**A computational survey of minimum direct gaps in crystals that contain sulfur**

For 6 crystals that contain sulfur, the minimum direct gaps were determined by calculation. The method was revPBE and the code was SIESTA. Structural relaxation was carried out beforehand at the PBE+D3(BJ) level. The mean atomic mass is not a calculated quantity but follows directly from the chemical formula.

| crystal | minimum direct gap (eV) | mean atomic mass (u) |
|---|---|---|
| WTeS (R3m) | 1.676 | 114 |
| MoTeS (R3m) | 1.501 | 85 |
| TiS3 (P2_1/m) | 0.338 | 36 |
| W3TeS5 (Cm) | 1.675 | 93 |
| W3MoSeS7 (P3m1) | 1.106 | 79 |
| ZrHf2S6 (C2/m) | 0.925 | 71 |

The largest minimum direct gap in the table belongs to WTeS (1.676 eV), and the smallest to TiS3 (0.338 eV). The mean atomic mass and the minimum direct gap place the crystals in precisely the same order. The 3 crystals that contain tellurium have a mean minimum direct gap of 1.617 eV, compared with 0.790 eV for the remainder.